### Films that contain silicon and their calculated surface energy relative to the bulk and H2, band gap and electron affinity

In a series of unnamed-code calculations with r2SCAN, the surface energy relative to the bulk and H2, band gap and electron affinity were determined for 8 films that contain silicon, and the table summarizes the outcome.

| crystal | crystal structure | film | surface energy against bulk and H2 (J/m²) | band gap (eV) | electron affinity (eV) |
|---|---|---|---|---|---|
| Si5C(100) | I-4m2 | 5.4 Å, H-capped | -0.3 | 0.510 | 3.755 |
| SiC(10-10) | P6_3mc | 5.4 Å, H-capped | 0.0 | 3.575 | 1.722 |
| Si2Sn(100) | Imma | 4.0 Å, H-capped | 0.2 | 1.604 | 3.381 |
| Si3Ge(11-20) | P3m1 | 15.6 Å, H-capped | 0.2 | 1.103 | 3.434 |
| SiGe(110) | zinc blende | 3.9 Å, H-capped | 0.2 | 2.435 | 2.704 |
| SiGe3Sn2(11-20) | P3m1 | 8.4 Å, H-capped | 0.3 | 1.192 | 3.454 |
| SiGe2Sn(100) | Pmn2_1 | 4.1 Å, H-capped | 0.3 | 2.174 | 2.915 |
| Si3Sn(010) | Fmm2 | 9.6 Å, H-capped | 0.3 | 0.952 | 3.690 |

At the upper end of the electron affinity values stands Si5C(100) with 3.755 eV, and at the lower end stands SiC(10-10) with 1.722 eV. Crystals with a larger band gap tend to have a smaller electron affinity, although the trend is not strict. One pair that departs from this trend is SiGe3Sn2(11-20) and Si3Ge(11-20). Although the band gap of SiGe3Sn2(11-20) is larger (1.192 eV compared with 1.103 eV), its electron affinity of 3.454 eV is larger than the 3.434 eV found for Si3Ge(11-20).